## Summary of work function and density of states near the Fermi level in films with (111) faces

Below are 8 films with (111) faces with their work function and density of states near the Fermi level, all computed at the revPBE level using Quantum ESPRESSO 7.5. Geometries were relaxed with PBE before the runs reported here.

\begin{tabular}{lrrrr}
\hline
crystal & crystal structure & film & work function (eV) & DOS within 0.2 eV of the Fermi level (states/eV per atom) \\
\hline
In2Pt(111) & antifluorite & 18.7 Å & 3.889 & 0.452 \\
MnNi3(111) & Cu3Au type & 8.2 Å & 4.615 & 1.020 \\
Cu(111) & – & 10 Å, Cu at the surface & 4.678 & 0.326 \\
Ru(111) & fcc & 19.8 Å & 4.791 & 1.248 \\
Co(111) & fcc & 8.1 Å & 4.845 & 0.821 \\
Ni2Cu3(111) & – & 10 Å, Ni at the surface & 4.958 & 1.023 \\
Cu3Pd2(111) & – & 10 Å, Pd at the surface & 5.032 & 0.399 \\
Cu3Ir2(111) & – & 10 Å, Ir at the surface & 5.609 & 0.787 \\
\hline
\end{tabular}

No clear link between density of states near the Fermi level and work function appears in these data. In this set, the work function is largest for Cu3Ir2(111) (5.609 eV) and smallest for In2Pt(111) (3.889 eV).